### Table of shear modulus and band gap for crystals with the half-Heusler structure

For 12 crystals with the half-Heusler structure, the shear modulus and band gap were computed with HSE06 using VASP, and the results are given in the table. The chemical formula fixes the mean atomic mass, so this quantity requires no calculation.

| crystal | mean atomic mass (u) | shear modulus (GPa) | band gap (eV) |
|---|---|---|---|
| ZrIrSb | 135.07 | 83 | 2.143 |
| LiMgAs | 35.39 | 40 | 1.960 |
| HfIrSb | 164.16 | 85 | 1.848 |
| TiIrSb | 120.62 | 77 | 1.744 |
| NbCoGe | 74.82 | 115 | 1.670 |
| TaIrGe | 148.60 | 93 | 1.647 |
| NbCoSi | 59.97 | 125 | 1.632 |
| TaIrSn | 163.96 | 90 | 1.628 |
| TaIrSi | 133.75 | 101 | 1.487 |
| NbRuBi | 134.32 | 60 | 1.116 |
| NbRuAs | 89.63 | 82 | 1.046 |
| NbRuP | 74.98 | 85 | 0.947 |

Among these crystals, NbCoSi shows the highest shear modulus (125 GPa), while LiMgAs shows the lowest (40 GPa). No clear relation between the band gap and the shear modulus is apparent in this table. In the series TiIrSb 77 GPa, ZrIrSb 83 GPa, HfIrSb 85 GPa, where one element is replaced by the next one down in the same group, the shear modulus rises at each step.